Using PBE in FLEUR MaX-R8.1, band gaps were calculated for 6 crystals of space group R3m, and the table gives the results. All structures come from an earlier relaxation with LDA, a different method. Unlike the other columns, the mean atomic mass comes from the formula, not from the calculations.

```
crystal     mean atomic mass (u)  band gap (eV)
Li2Zn2GaSb                 56.02            0.0
Hf2Mo2C3N                  74.87            0.0
ScNbCo2Sb2                 83.21            1.0
Al2BiSb                    96.18            0.5
ScNbCo2Bi2                112.28            0.9
TaCuRh3W                  122.84            0.0
```

In this table the mean atomic mass and the band gap show no clear relation.